### Point defects in crystals that contain nitrogen and their calculated change in volume per atom and distance to the site's neighbours

For 7 point defects in crystals that contain nitrogen, we calculated the change in volume per atom and distance to the site's neighbours with MACE-MPA-0, using MACE. The results are collected in the table below.

| crystal | crystal structure | defect | change in volume (%) | mean distance to neighbours (Å) |
|---|---|---|---|---|
| ZrHf2Ti3N6 | P2/m | 16.7% S | 7.18 | 2.465 |
| Si2GeN4 | Imma | 12.5% C | 2.20 | 1.901 |
| Ga3InN4 | P3m1 | Al-doped, cell of 32 atoms | -0.48 | 1.942 |
| Hf3Ge3N8 | R3 | 12.5% C | 1.85 | 2.055 |
| Al6C3N2 | R-3m | 11.1% O | 0.58 | 1.983 |
| InAlN2 | R-3m | C-doped, cell of 28 atoms | 1.01 | 2.218 |
| Hf3TiCN3 | P4mm | 16.7% Nb | -0.91 | 2.254 |

For these crystals, knowing the change in volume per atom says little about the distance to the site's neighbours.